For 10 crystals of space group Pm that contain germanium, the shear modulus and bulk modulus were calculated with PET-MAD-S 1.6 using UPET and are given below.

| crystal | shear modulus (GPa) | bulk modulus (GPa) |
|---|---|---|
| HfTi3Si2Ge2 | 81 | 130.50 |
| ZrTiSiGe | 81 | 125.65 |
| Pd5Pt3Si7Ge | 70 | 155.67 |
| Pd4Si3Ge | 60 | 139.78 |
| Pd4SiGe3 | 52 | 125.50 |
| Zr4GeBi7 | 40 | 75.75 |
| SiGe18Pb | 34 | 58.61 |
| Nb3GeSnC3 | 30 | 102.86 |
| Mg3In3Ge2 | 14 | 42.93 |
| Mg3In3SiGe | 12 | 35.33 |

In this set, Mg3In3SiGe has the lowest bulk modulus, 35.33 GPa, and Pd5Pt3Si7Ge the highest, 155.67 GPa. As a tendency, the bulk modulus is higher for the crystals with a higher shear modulus. ZrTiSiGe and Pd4Si3Ge run against this tendency. The shear modulus is 81 GPa for ZrTiSiGe and 60 GPa for Pd4Si3Ge, but the bulk modulus of ZrTiSiGe, 125.65 GPa, is lower than that of Pd4Si3Ge, 139.78 GPa.